## Calculated density of states near the Fermi level and work function for films with (0001) faces

Below you'll find the density of states near the Fermi level and work function of 19 films with (0001) faces. Everything was calculated in VASP 6.6.1 at the PBE level. The geometries come from an earlier relaxation with PBEsol.

| crystal | crystal structure | film | DOS within 0.2 eV of the Fermi level (states/eV per atom) | work function (eV) |
|---|---|---|---|---|
| Fe3Sn(0001) | – | 8 Å, Sn at the surface | 0.71 | 4.52 |
| VSi2(0001) | P6_222 | 12.6 Å | 0.83 | 4.13 |
| Mn3Sn(0001) | P6_3/mmc | 4.2 Å | 1.33 | 4.40 |
| TaGeAs(0001) | – | 9 Å, As at the surface | 0.42 | 4.39 |
| RbBa2Sn9(0001) | – | 8 Å, Ba at the surface | 0.95 | 3.25 |
| Zr6SiCN2(0001) | – | 10 Å, Si at the surface | 0.82 | 5.06 |
| TaGe2(0001) | – | 11 Å, Ge at the surface | 0.71 | 4.30 |
| WMoSi4(0001) | – | 9 Å, Mo at the surface | 0.48 | 4.18 |
| Ni3S2(0001) | R32 | 7.0 Å | 1.08 | 5.26 |
| Li3Ga2(0001) | R-3m | 18.4 Å | 0.36 | 4.26 |
| NiPt2(0001) | CdI2 type | 6.5 Å | 1.34 | 5.33 |
| Ti2O3(0001) | R-3c | 6.9 Å | 1.22 | 3.16 |
| Fe3Ni2(0001) | R-3m | 8.1 Å | 1.27 | 3.82 |
| W2Mo5(0001) | R-3m | 19.0 Å | 0.71 | 3.96 |
| TaSiGe(0001) | – | 9 Å, Si at the surface | 0.78 | 4.34 |
| GaRu3(0001) | P6_3/mmc | 4.3 Å | 1.14 | 4.79 |
| SnPb3(0001) | P6_3/mmc | 14.1 Å | 0.73 | 3.68 |
| Y(0001) | hcp | 8.4 Å | 2.20 | 3.29 |
| NbSi2(0001) | P6_422 | 8.8 Å | 0.77 | 3.98 |

Sorting by work function doesn't put density of states near the Fermi level in any recognisable order here. The range of density of states near the Fermi level runs from 0.36 states/eV per atom for Li3Ga2(0001) up to 2.20 states/eV per atom for Y(0001). The work function of RbBa2Sn9(0001) is 3.25 eV, that of Y(0001) is 3.29 eV, so hardly any difference. Their density of states near the Fermi level, though, is 0.95 states/eV per atom versus 2.20 states/eV per atom.